Calculated maximum atomic spin moments for crystals of two elements

Calculated values of maximum atomic spin moments follow for 13 crystals of two elements. Method: PBEsol. Program: Quantum ESPRESSO 7.5. Geometry relaxation was done with a different method, PBE, before these calculations. The mean atomic mass is not a calculated result. It follows from the formula.

```
crystal  structure  mean atomic mass (u)  max. spin moment of an atom (μB)
Cu3O4        Fd-3m                  36.4                               0.5
NiCu         P-3m1                  61.1                               0.5
NiRh        P4/mmm                  80.8                               0.7
Ni2Pt         C2/m                 104.2                               0.8
VO2         rutile                  27.6                               0.8
Ni2Pd     P6_3/mmc                  74.6                               0.8
Co2Ge         Pnma                  63.5                               0.9
NiO           R-3m                  37.3                               1.3
CoIr     NiAs type                 125.6                               1.7
Fe5Si3    P6_3/mcm                  45.4                               1.8
CoPd         Fd-3m                  82.7                               2.0
CoPd          R-3m                  82.7                               2.0
FeCo       WC type                  57.4                               2.5
```

For crystals that contain cobalt (5 of them), the average maximum atomic spin moment is 1.8 μB. For the others it is 0.9 μB. In this table the maximum atomic spin moment and the mean atomic mass show no clear relation.